**Calculated volume per atom, density and formation energy of crystals of space group I4_1/amd**

For 11 crystals of space group I4_1/amd, the table shows volume per atom, density and formation energy. These are results of PET-MAD-S 1.6 calculations run in UPET.

```
crystal,volume per atom (Å³),density (g/cm³),formation energy (eV/atom)
NaScSe2,22.45,4.18,-1.773
HfS2,23.48,5.72,-1.720
TiNbN2,10.15,6.90,-1.574
Ti2N,12.56,4.84,-1.476
MgZnCl4,20.56,3.12,-1.335
Ta2N,13.36,15.57,-0.941
ThGe2,22.49,9.29,-0.551
MoB,10.31,8.60,-0.529
TiRu2,14.32,9.66,-0.314
W2N,12.06,17.51,-0.098
Zn2Bi,20.23,9.29,0.199
```

Crystals with a higher formation energy mostly have a higher density as well. One exception: MgZnCl4 has a higher formation energy than HfS2, -1.335 eV/atom against -1.720 eV/atom, but a lower density, 3.12 g/cm³ against 5.72 g/cm³.

Zn2Bi is another exception. It has the higher formation energy (0.199 eV/atom against -0.941 eV/atom for Ta2N), yet its density is lower, at 9.29 g/cm³ against 15.57 g/cm³. Zn2Bi has the highest formation energy in the table, at 0.199 eV/atom, and NaScSe2 the lowest, at -1.773 eV/atom.